Calculations with PBEsol in VASP gave the density and volume per atom for 18 crystals of space group R-3m that contain arsenic, which are tabulated below.

| crystal | density (g/cm³) | volume per atom (Å³) |
|---|---|---|
| Al2AsCNO | 4.2 | 11.4 |
| Os6GeAs | 18.5 | 14.5 |
| FeNiAs4 | 7.3 | 15.6 |
| Al4AsP3 | 3.5 | 16.5 |
| Ga4AsP3 | 5.4 | 17.0 |
| ScVAs2 | 5.8 | 17.7 |
| Cu6Sb3As | 7.0 | 19.6 |
| In4AsP3 | 6.2 | 20.9 |
| In4BSb4As | 7.1 | 24.0 |
| Lu2BiAs | 10.4 | 25.3 |
| KCd4As3 | 5.8 | 25.7 |
| RbCd4As3 | 6.0 | 26.5 |
| Ca10As5Br4Cl | 3.5 | 27.1 |
| Cs4NiAs2Cl12 | 3.7 | 27.6 |
| Sb3As | 6.6 | 27.9 |
| Cs4MnAs2Cl12 | 3.6 | 28.6 |
| Sn6As3P | 5.5 | 29.4 |
| Hg6Sb3As | 9.3 | 29.4 |

No clear relation between the volume per atom and the density was found in this table. Density is given by the mean atomic mass divided by the volume per atom. When the mass is in u and the volume in Å³, multiplication by 1.6605 yields the density in g/cm³.

In the series Al4AsP3 16.5 Å³, Ga4AsP3 17.0 Å³, In4AsP3 20.9 Å³, where only one element changed down its group, the volume per atom grew with each step. The mean volume per atom was 27.8 Å³ among the 3 crystals that contain chlorine and 21.4 Å³ among the others.